## Calculated volume per atom, minimum optical phonon frequency, minimum direct gap and density for crystals of three elements

We calculated the volume per atom, minimum optical phonon frequency, minimum direct gap and density of 14 crystals of three elements with r2SCAN, using the unnamed plane-wave code, and collected the results in the table below.

```
crystal,structure,volume per atom (Å³),min. optical phonon at Γ (cm⁻¹),minimum direct gap (eV),density (g/cm³)
SrCd3O4,Pm-3m,14.0,97.70,0.7,7.239
ZnCd3Te4,P3m1,33.6,24.61,1.2,5.644
AlIn3As4,P-43m,26.9,54.26,0.7,5.173
In2Se2S,Imm2,29.0,55.61,1.2,4.803
Al2CoO4,spinel,9.5,200.70,2.3,4.436
AlIn3P4,P-43m,24.3,70.09,1.7,4.229
Al5InAs6,P31m,23.7,66.85,2.0,4.083
Na2NiO2,Immm,12.1,146.74,1.7,3.741
ScAlO3,Cm,10.7,26.20,3.6,3.707
CaHfF6,Fm-3m,19.2,17.83,8.3,3.589
Al2SbP,R3m,24.8,80.48,0.9,3.466
Sr2MgS3,P-3m1,24.0,90.80,3.7,3.407
MgZn2S3,Cmc2_1,20.6,64.96,3.1,3.379
Na3VO4,I-42m,14.7,136.41,4.5,2.593
```

The data showed a general tendency for the density to be lower where the minimum direct gap was larger. Against this tendency, the minimum direct gap of Al2CoO4 (2.3 eV) exceeded that of Al2SbP (0.9 eV), while the density of Al2CoO4, at 4.436 g/cm³, was higher than that of Al2SbP, at 3.466 g/cm³.